The table below holds the distance to the site's neighbours and change in volume per atom for 6 point defects in crystals that contain lead. All values are computed with LDA in the unnamed plane-wave code.

```
crystal     crystal structure                      defect  mean distance to neighbours (Å)  change in volume (%)
SnPb2Se3                  P-1  Bi-doped, cell of 24 atoms                           2.9539                  1.15
ZrTi2Pb3O9                 Cm   N-doped, cell of 30 atoms                           2.1187                  0.20
Pb3TeSe2                 C2/m                    12.5% As                           2.9481                 -1.00
NbPbS2               P6_3/mmc  Te-doped, cell of 32 atoms                           2.7074                  1.89
PbTe                rock salt  Sb-doped, cell of 32 atoms                           3.1121                 -0.93
CdPbTe2                  R-3m  Fe-doped, cell of 28 atoms                           2.7938                 -3.36
```

Across this table, the distance to the site's neighbours shows no clear dependence on the change in volume per atom.